Mean nearest-neighbour distance, minimum direct gap and density of crystals of space group Pnma

Using Quantum ESPRESSO at the LDA level, we calculated the mean nearest-neighbour distance, minimum direct gap and density of 6 crystals of space group Pnma. The values are listed below. The mean atomic mass needs no calculation, since it follows from the formula alone.

```
crystal  mean nearest-neighbour distance (Å)  mean atomic mass (u)  minimum direct gap (eV)  density (g/cm³)
MgSiO3                                  1.82                    20                    6.318             4.18
PbCl2                                   2.84                    93                    3.710             6.37
TiO2                                    1.81                    27                    3.326             2.74
PbBr2                                   2.97                   122                    3.056             7.21
KNO3                                    1.54                    20                    2.794             2.43
PbI2                                    3.14                   154                    2.318             7.27
```

The order of the crystals by density and by mean nearest-neighbour distance is identical throughout the table.